Ionisation energy and electron affinity across films with (11-20) faces

What follows are the calculated ionisation energy and electron affinity of 13 films with (11-20) faces. The method was r2SCAN, and the program was VASP 6.6.1. The geometries used here were relaxed in advance with PBE.

| crystal | crystal structure | film | ionisation energy (eV) | electron affinity (eV) |
|---|---|---|---|---|
| SiC3(11-20) | R3m | 8.5 Å | 5.029 | 4.97 |
| Al3GaAs3P(11-20) | R3m | 10.0 Å | 5.603 | 4.44 |
| MgPbTeSe(11-20) | R3m | 6.4 Å | 4.819 | 3.81 |
| SnPb4Se5(11-20) | R-3m | 6.6 Å | 4.074 | 4.00 |
| Pb3Se2S(11-20) | P-3m1 | 6.5 Å | 4.405 | 4.39 |
| AlGaSbAs(11-20) | P3m1 | 8.4 Å | 5.247 | 3.97 |
| InAlN2(11-20) | P3m1 | 5.0 Å | 5.276 | 4.30 |
| Ga5As3P2(11-20) | R3m | 6.0 Å | 5.401 | 4.77 |
| Y3C2I(11-20) | P-3m1 | 5.6 Å | 2.914 | 2.90 |
| MgTe(11-20) | wurtzite | 6.9 Å | 6.051 | 2.83 |
| Pb3TeSeS(11-20) | P3m1 | 8.9 Å | 4.974 | 3.49 |
| Mg2SeS(11-20) | R3m | 8.3 Å | 6.547 | 3.05 |
| Be3Se2S(11-20) | – | 11 Å, S at the surface | 6.299 | 2.69 |

The ionisation energy spans a range from 2.914 eV for Y3C2I(11-20) to 6.547 eV for Mg2SeS(11-20). In this table, the ionisation energy and the electron affinity show no clear relation. On average, the ionisation energy is 5.806 eV for the 3 crystals that contain magnesium. For the rest, it is 4.922 eV.